**Crystals of space group R3m: density of states near the Fermi level, density and mean nearest-neighbour distance**

The following table covers 16 crystals of space group R3m and gives their density of states near the Fermi level, density and mean nearest-neighbour distance as calculated with rev-vdW-DF2 in VASP. The mean atomic mass does not come from the calculations. It follows directly from the formula.

\begin{tabular}{lrrrr}
\hline
crystal & DOS within 0.2 eV of the Fermi level (states/eV per atom) & density (g/cm³) & mean atomic mass (u) & mean nearest-neighbour distance (Å) \\
\hline
TaC & 0.348 & 12.380 & 96 & 2.087 \\
SnPbTeSe2 & 0.345 & 6.980 & 122 & 2.875 \\
GePbSe3 & 0.459 & 6.937 & 103 & 2.753 \\
SnPbSe3 & 0.286 & 6.860 & 113 & 2.815 \\
SrZrAg2Sn2 & 0.208 & 6.843 & 105 & 2.821 \\
In4GeC2 & 0.317 & 6.331 & 79 & 2.439 \\
NbGeSnC & 0.471 & 6.302 & 74 & 2.276 \\
MnGe2Te4 & 0.440 & 6.299 & 102 & 2.763 \\
VSe2 & 0.707 & 5.897 & 70 & 2.484 \\
ScGaGe2Te5 & 0.410 & 5.870 & 100 & 2.829 \\
SiSn2C & 0.408 & 5.665 & 69 & 2.163 \\
SiPbAs2 & 0.146 & 5.454 & 96 & 2.475 \\
GaBSbP & 0.352 & 5.181 & 58 & 2.195 \\
GeSnSb2S5 & 0.116 & 4.575 & 66 & 2.666 \\
Si5SnC4 & 0.198 & 3.813 & 31 & 1.918 \\
Si3C2 & 0.156 & 3.011 & 22 & 1.926 \\
\hline
\end{tabular}

TaC tops the table in density with 12.380 g/cm³. Si3C2 sits at the bottom with 3.011 g/cm³. In general, where the density is higher, the mean atomic mass is higher too. The trend fails for TaC against SrZrAg2Sn2: TaC leads in density (12.380 g/cm³ against 6.843 g/cm³), but its mean atomic mass is lower (96 u against 105 u). Although SrZrAg2Sn2 has heavier atoms than TaC, it has the lower density. The volume per atom explains this fully: 25.6 Å³ for SrZrAg2Sn2 against 12.9 Å³ for TaC. Density equals mean atomic mass over volume per atom, so the larger volume outweighs the heavier atoms. In4GeC2 also breaks the pattern. It has the higher density (6.331 g/cm³ against 5.870 g/cm³ for ScGaGe2Te5), yet its mean atomic mass is lower (79 u against 100 u). The larger volume per atom of ScGaGe2Te5 explains why it is less dense than In4GeC2 despite its heavier atoms. Each atom of ScGaGe2Te5 occupies 28.2 Å³, compared with 20.8 Å³ in In4GeC2, and density is mean atomic mass divided by volume per atom. The 4 crystals that contain silicon have a mean density of 4.486 g/cm³, the others 6.705 g/cm³.